# Calculated densities of states near the Fermi level for a set of crystals of three elements

Calculations with optB88-vdW in SIESTA 5.4.2 provided the densities of states near the Fermi level of the 7 crystals of three elements collected in the following table. Prior to these calculations, the structures were relaxed with rVV10. The mean atomic mass given in the table is not a result of the calculations. It follows directly from the chemical formula.

\begin{tabular}{lrrr}
\hline
crystal & structure & mean atomic mass (u) & DOS within 0.2 eV of the Fermi level (states/eV per atom) \\
\hline
ReSbBr & P-6m2 & 129 & 1.013 \\
RePBr & P-6m2 & 99 & 0.890 \\
ScVBr6 & P-31m & 72 & 0.738 \\
ZrWS4 & P2/m & 67 & 0.594 \\
ZrMoS4 & P2/m & 53 & 0.706 \\
AlBAs2 & P3m1 & 47 & 0.299 \\
AlBP2 & P3m1 & 25 & 0.296 \\
\hline
\end{tabular}

Crystals with a higher mean atomic mass generally have a higher density of states near the Fermi level as well, although the relation is not strict. A counterexample is provided by ZrWS4 and ZrMoS4. With a mean atomic mass of 67 u, ZrWS4 exceeds the 53 u of ZrMoS4 in this respect, yet its density of states near the Fermi level is lower: 0.594 states/eV per atom, as opposed to 0.706 states/eV per atom for ZrMoS4.